# Table of formation energy, volume per atom and band gap for crystals that contain cadmium

Calculated values of formation energy, volume per atom and band gap are given below for 11 crystals that contain cadmium. All calculations were performed with r2SCAN in VASP.

| crystal | structure | formation energy (eV/atom) | volume per atom (Å³) | band gap (eV) |
|---|---|---|---|---|
| CdCu2SiTe4 | I-42m | -0.24 | 28.01 | 0.7 |
| Cd2HgTe2S | P3m1 | -0.45 | 31.99 | 0.2 |
| Cd2TeSe | P4/mmm | -0.48 | 25.74 | 0.0 |
| CaCdPb | P-62m | -0.51 | 27.80 | 0.0 |
| ZnCd4Te5 | R3m | -0.55 | 33.90 | 1.1 |
| CdPb3S4 | Pm-3m | -0.63 | 25.16 | 0.0 |
| MgCdHg2S4 | Pmm2 | -0.70 | 25.01 | 1.0 |
| Mg3Zn3Cd2Se8 | Cmm2 | -1.05 | 25.46 | 2.1 |
| MgZnCd2O4 | Cmc2_1 | -1.73 | 13.97 | 1.0 |
| VCdO3 | Pnma | -2.11 | 10.63 | 0.0 |
| Mg2CdO3 | I4/mmm | -2.32 | 10.88 | 1.8 |

Crystals with a larger volume per atom mostly have a higher formation energy as well. Not all crystals follow this pattern. For ZnCd4Te5, the volume per atom is 33.90 Å³ and thus larger than the 28.01 Å³ of CdCu2SiTe4, while the formation energy of ZnCd4Te5 (-0.55 eV/atom) is lower than that of CdCu2SiTe4 (-0.24 eV/atom). A mean volume per atom of 11.83 Å³ is found for the 3 crystals that contain oxygen. For the others, the mean is 27.88 Å³. The volume per atom ranges from 10.63 Å³ for VCdO3 to 33.90 Å³ for ZnCd4Te5.